Below are 6 crystals of three elements. We calculated their electronic permittivity and band gap with r2SCAN+D3(BJ), using the unnamed plane-wave code. The crystal structures were relaxed beforehand with another method, r2SCAN. The mean atomic mass does not come from the calculations. You can get it from the formula alone.

| crystal | structure | electronic relative permittivity | mean atomic mass (u) | band gap (eV) |
|---|---|---|---|---|
| Ga4AsP3 | R3m | 9.80 | 55.84 | 1.652 |
| AlAgS2 | P6_3/mmc | 6.36 | 49.74 | 2.117 |
| SrTiO3 | I4/mcm | 5.65 | 36.70 | 2.311 |
| LiAlO2 | R3m | 2.86 | 16.48 | 2.797 |
| Si3Ge3N8 | Cc | 4.37 | 29.59 | 3.881 |
| LiTaO3 | R3c | 4.63 | 47.18 | 4.356 |

- Crystals with a higher electronic permittivity tend to have a smaller band gap.
- The trend is not strict. For LiTaO3 the electronic permittivity is 4.63, for LiAlO2 it is 2.86. So LiTaO3 has the higher electronic permittivity. But the band gap of LiTaO3 (4.356 eV) is larger than that of LiAlO2 (2.797 eV).
- Of all crystals in the table, LiTaO3 has the largest band gap (4.356 eV). Ga4AsP3 has the smallest band gap (1.652 eV).